Computed maximum atomic spin moment and distance to the site's neighbours for point defects in crystals that contain iron

All entries in the table come from TPSS calculations in VASP and give the maximum atomic spin moment and distance to the site's neighbours of 6 point defects in crystals that contain iron.

\begin{tabular}{lrrrr}
\hline
crystal & crystal structure & defect & max. spin moment of an atom (μB) & mean distance to neighbours (Å) \\
\hline
Mn6FeCu & Pm-3 & 16.7\% Hf & 1.314 & 2.68 \\
Fe & bcc & 12.5\% Zn & 2.334 & 2.46 \\
FeCo & CsCl type & 12.5\% Sc & 2.628 & 2.54 \\
Fe11Si5 & Pm-3m & 20\% Sb & 2.697 & 2.52 \\
Fe2P & P4/nmm & 25\% Mn & 2.893 & 2.32 \\
MnFePt6 & P4/mmm & 16.7\% Ag & 3.903 & 2.79 \\
\hline
\end{tabular}

No clear trend connects maximum atomic spin moment with distance to the site's neighbours in this set. MnFePt6 with 16.7% Ag has the largest distance to the site's neighbours (2.79 Å) and Fe2P with 25% Mn the smallest distance to the site's neighbours (2.32 Å).